This entry covers 11 point defects in crystals that contain arsenic. Their outward shift of the neighbours, gap between filled and empty levels, maximum shift of a host atom and defect formation energy come from r2SCAN calculations run in the unnamed plane-wave code.

```
crystal      crystal structure                                                      defect  mean outward shift of neighbours (Å)  gap between filled and empty levels (eV)  max. shift of a host atom (Å)  defect formation energy (eV)
Ga3AsP2                   P3m1            As-on-P antisite (site 2 of 2), cell of 24 atoms                                   0.1                                      1.61                           0.06                          0.15
BeCdGe2As4                 I-4                         Ge-on-As antisite, cell of 32 atoms                                   0.0                                      0.00                           0.08                          1.06
AlIn2AsP2                 P3m1   P-on-In antisite (next to 3 As and 1 P), cell of 24 atoms                                   0.0                                      0.07                           0.11                          2.39
Zn3CdAs8                  C222           Cd-on-Zn antisite (site 2 of 2), cell of 24 atoms                                   0.1                                      0.67                           0.13                          0.10
Al2GaAs2P                 P3m1  As-on-Al antisite (next to 3 As and 1 P), cell of 24 atoms                                   0.1                                      0.06                           0.19                          2.82
In2SbAs                  P-4m2                                As vacancy, cell of 31 atoms                                  -0.3                                      0.00                           0.31                          2.96
K2GeAs2                   Ibam                                As vacancy, cell of 29 atoms                                  -0.1                                      0.51                           0.31                          1.74
GaBAs2                     R3m                          As-on-B antisite, cell of 28 atoms                                   0.4                                      0.77                           0.44                          0.79
Ga3In3SbAs5               P3m1                  As vacancy (site 2 of 5), cell of 47 atoms                                  -0.3                                      0.00                           0.61                          3.12
AlIn5As6                    Cm                  As vacancy (site 3 of 6), cell of 35 atoms                                  -0.1                                      0.00                           0.94                          3.45
Al2In3As5                  R3m                  Al vacancy (site 2 of 2), cell of 39 atoms                                  -0.6                                      0.00                           2.19                          3.91
```

For the 5 crystals that contain indium, the mean gap between filled and empty levels is 0.01 eV, while the other crystals average 0.60 eV. The gap between filled and empty levels mostly falls as the defect formation energy rises. It does not hold for the As-on-Al antisite in Al2GaAs2P and the Ge-on-As antisite in BeCdGe2As4. Here the crystal with the higher defect formation energy, the As-on-Al antisite in Al2GaAs2P (2.82 eV against 1.06 eV), is also the one whose gap between filled and empty levels is larger (0.06 eV against 0.00 eV).